## Density, formation energy and mean nearest-neighbour distance of crystals that contain aluminium, as calculated

The table below lists 14 crystals that contain aluminium with their density, formation energy and mean nearest-neighbour distance. All of these values come from r2SCAN calculations run in the unnamed plane-wave code.

| crystal | structure | density (g/cm³) | formation energy (eV/atom) | mean nearest-neighbour distance (Å) |
|---|---|---|---|---|
| Cr4AlGa | P4/nmm | 6.86 | 0.079 | 2.444 |
| AlGa2Cd3Bi3Te3 | Cc | 6.22 | -0.270 | 2.739 |
| TiAl4W | Amm2 | 6.16 | -0.240 | 2.675 |
| Al3Cu2Sn | Fmm2 | 5.71 | -0.033 | 2.581 |
| Zn2AlAgO4 | I-42m | 5.65 | -1.817 | 1.891 |
| Sc2AlBiO6 | P-6m2 | 5.44 | -2.749 | 2.035 |
| Ti3Al5Co4 | Pm | 5.34 | -0.311 | 2.526 |
| AlGaAg2S4 | P3m1 | 4.91 | -0.683 | 2.428 |
| YSc2Al2N5 | R-3m | 4.67 | -1.691 | 2.178 |
| ScAl2GaO6 | P-3m1 | 4.43 | -3.095 | 1.900 |
| Al2In2AsP3 | Cm | 3.98 | -0.538 | 2.432 |
| Al4GeSb2Se | I-42m | 3.93 | -0.326 | 2.527 |
| Al5In2AsP6 | Cm | 3.34 | -0.615 | 2.397 |
| Al7BN8 | P3m1 | 3.30 | -1.479 | 1.790 |

The mean nearest-neighbour distance is largest for AlGa2Cd3Bi3Te3 (2.739 Å) and smallest for Al7BN8 (1.790 Å). Roughly speaking, the crystals that have the higher formation energy are also the ones with the larger mean nearest-neighbour distance, though there are exceptions. One pair that breaks the pattern is Cr4AlGa and AlGa2Cd3Bi3Te3. The formation energy of Cr4AlGa is 0.079 eV/atom and that of AlGa2Cd3Bi3Te3 is -0.270 eV/atom, yet the mean nearest-neighbour distance of Cr4AlGa, 2.444 Å, is smaller than the 2.739 Å of AlGa2Cd3Bi3Te3.